**Calculated mean nearest-neighbour distance and minimum direct gap for films that contain caesium**

Each row is one of 7 films that contain caesium. The columns give the mean nearest-neighbour distance and minimum direct gap. These are calculated values, obtained with LDA in GPAW 26.7.0.

| crystal | crystal structure | film | mean nearest-neighbour distance (Å) | minimum direct gap (eV) |
|---|---|---|---|---|
| Cs2GeCl6(111) | Fm-3m | 22.8 Å | 2.558 | 1.94 |
| CsPbBr3(100) | I4/mcm | 7.9 Å | 2.952 | 2.46 |
| Cs2ZrF6(10-10) | P-3m1 | 5.4 Å | 2.194 | 6.68 |
| CsAgGeCl6(111) | – | 11 Å, Ag at the surface | 2.434 | 1.39 |
| Cs2SnCl6(111) | Fm-3m | 5.8 Å | 2.659 | 2.82 |
| CsICl2(11-20) | R-3m | 6.0 Å | 2.760 | 2.40 |
| CsCl(110) | CsCl type | 11.2 Å | 3.401 | 4.54 |

Among these crystals, the mean nearest-neighbour distance of CsCl(110) is largest, at 3.401 Å. The mean nearest-neighbour distance of Cs2ZrF6(10-10) is smallest, at 2.194 Å. Knowing the mean nearest-neighbour distance of a crystal here does not help predict its minimum direct gap.